**Calculated density of states near the Fermi level and Fermi velocity of crystals that contain palladium**

I calculated the density of states near the Fermi level and Fermi velocity of 14 crystals that contain palladium with PBEsol, using FLEUR MaX-R8.1, and collect the results in the table below. For the geometries, I used structures relaxed beforehand with a different method, PBE.

\begin{tabular}{lrrr}
\hline
crystal & structure & DOS within 0.2 eV of the Fermi level (states/eV per atom) & mean Fermi velocity (×10⁵ m/s) \\
\hline
LaPd3 & Cu3Au type & 0.2 & 7.31 \\
AgPd2Sn & F-43m & 0.4 & 8.83 \\
PdPtSi & half-Heusler & 0.5 & 6.20 \\
CuPd2Sn & P3m1 & 0.5 & 5.38 \\
PdPtTe2 & P-3m1 & 0.5 & 5.61 \\
FePd & P4/mmm & 0.7 & 4.58 \\
TiFe2Pd & P4mm & 0.8 & 2.47 \\
MnCoCuPd & Pmm2 & 0.8 & 2.94 \\
MnCoPd2 & Pmmm & 0.9 & 2.97 \\
PdWSi & I4mm & 0.9 & 3.21 \\
VPd3 & Cu3Au type & 1.2 & 2.19 \\
PdPt & P4/mmm & 1.9 & 3.27 \\
Pd2Pt & CdI2 type & 2.0 & 2.96 \\
PdPt & P-3m1 & 2.1 & 2.74 \\
\hline
\end{tabular}

In this set, the density of states near the Fermi level is highest for PdPt (P-3m1) and lowest for LaPd3, at 2.1 states/eV per atom and 0.2 states/eV per atom respectively. I observe a general tendency for the density of states near the Fermi level to be lower in crystals whose Fermi velocity is higher, with some exceptions. I find a departure from this tendency in PdPt (P4/mmm) and TiFe2Pd. The Fermi velocity is 3.27 ×10⁵ m/s for PdPt (P4/mmm) and 2.47 ×10⁵ m/s for TiFe2Pd, so it is higher for PdPt (P4/mmm), yet the density of states near the Fermi level of PdPt (P4/mmm), 1.9 states/eV per atom, is higher than the 0.8 states/eV per atom of TiFe2Pd. A similar Fermi velocity does not imply a similar density of states near the Fermi level here. The Fermi velocity of PdWSi is 3.21 ×10⁵ m/s and that of PdPt (P4/mmm) is 3.27 ×10⁵ m/s, but their densities of states near the Fermi level are 0.9 states/eV per atom and 1.9 states/eV per atom.